For this part of the work we calculated the density of states near the Fermi level and Fermi velocity of 8 crystals of two elements, using PBEsol as implemented in FLEUR, and the results are collected in the table below. Structural relaxation had already been carried out with LDA before these values were calculated. The mean atomic mass in the table is not a result of the calculations but follows directly from the formula.

| crystal | structure | DOS within 0.2 eV of the Fermi level (states/eV per atom) | mean Fermi velocity (×10⁵ m/s) | mean atomic mass (u) |
|---|---|---|---|---|
| FeO | rock salt | 0.70 | 3.23 | 35.92 |
| TiRu | CsCl type | 0.25 | 7.55 | 74.47 |
| NbGe | rock salt | 0.71 | 4.98 | 82.77 |
| CoMo2 | fluorite | 1.25 | 3.44 | 83.61 |
| TaC | zinc blende | 0.35 | 7.03 | 96.48 |
| WN | WC type | 0.48 | 7.36 | 98.92 |
| YCd | CsCl type | 1.18 | 2.89 | 100.66 |
| RuW | P4/mmm | 0.94 | 6.25 | 142.45 |

There is a general tendency for the Fermi velocity to be lower where the density of states near the Fermi level is higher, even if not every crystal follows it. This tendency does not hold everywhere. RuW has a higher density of states near the Fermi level than FeO (0.94 states/eV per atom against 0.70 states/eV per atom), yet its Fermi velocity of 6.25 ×10⁵ m/s is higher than the 3.23 ×10⁵ m/s of FeO.